**Calculated formation energy, net spin moment per atom and band gap for crystals of space group R3**

The table below lists the formation energy, net spin moment per atom and band gap of 10 crystals of space group R3, calculated with PBEsol in VASP 6.6.1. Unlike the other columns, the mean atomic mass is taken from the formula rather than from the calculations.

| crystal | mean atomic mass (u) | formation energy (eV/atom) | net moment per atom (μB) | band gap (eV) |
|---|---|---|---|---|
| ZrMn2GeO6 | 37 | -2.092 | 0.00 | 1.4 |
| TiAl3O6 | 22 | -3.020 | 0.10 | 0.0 |
| Ti2AlBiO6 | 43 | -2.480 | 0.14 | 0.0 |
| MnCrIr6Si8 | 93 | -0.551 | 0.18 | 0.0 |
| MnRu3Ge4 | 81 | -0.270 | 0.32 | 0.0 |
| TaCr2AlSe6 | 79 | -0.575 | 0.43 | 0.0 |
| Mn3SO6 | 29 | -1.168 | 0.50 | 0.5 |
| Mn3TeO6 | 39 | -1.305 | 0.50 | 0.0 |
| VCr2AlSe6 | 66 | -0.615 | 0.80 | 0.0 |
| MnFe2BiO6 | 47 | -1.276 | 1.20 | 0.0 |

Mean atomic mass and formation energy follow each other loosely: the crystals with a higher mean atomic mass are mostly those with a higher formation energy. A counterexample is given by Ti2AlBiO6 and Mn3SO6. Although Ti2AlBiO6 has the higher mean atomic mass (43 u against 29 u), a lower formation energy is obtained for it (-2.480 eV/atom against -1.168 eV/atom). In terms of formation energy, MnRu3Ge4 comes out on top with -0.270 eV/atom, and TiAl3O6 at the bottom with -3.020 eV/atom.

As is usual for PBEsol, the calculated band gaps are expected to be smaller than measured gaps.